# Crystals of two elements: density of states near the Fermi level and volume per atom

The density of states near the Fermi level and volume per atom given here for 11 crystals of two elements are computed values. They come from WC calculations carried out with GPAW.

```
crystal	DOS within 0.2 eV of the Fermi level (states/eV per atom)	volume per atom (Å³)
NbPt (CsCl type)	1.491	16.6
CoAg (P4/mmm)	1.195	13.8
Mn3Ge (Cu3Au type)	1.133	11.8
NbMo (R-3m)	0.902	16.8
NbAs (rock salt)	0.881	17.8
NbW (Cmmm)	0.617	16.5
Ge3Sn (Fm-3m)	0.593	20.3
MnAu3 (Cu3Au type)	0.561	16.9
InAs (rock salt)	0.560	22.6
LiMg (CsCl type)	0.417	20.2
LiMg (P4/mmm)	0.412	20.1
```

Crystals with a higher density of states near the Fermi level tend to have a smaller volume per atom. The trend is not strict. The trend does not hold for NbPt and Mn3Ge. NbPt has a higher density of states near the Fermi level than Mn3Ge (1.491 states/eV per atom and 1.133 states/eV per atom). Its volume per atom of 16.6 Å³ is still larger than the 11.8 Å³ of Mn3Ge. In density of states near the Fermi level, MnAu3 and InAs are almost the same, with 0.561 states/eV per atom and 0.560 states/eV per atom. In volume per atom, they differ markedly, with 16.9 Å³ and 22.6 Å³. The volume per atom of InAs is the largest in this set, at 22.6 Å³. At the other end, Mn3Ge has a volume per atom of 11.8 Å³.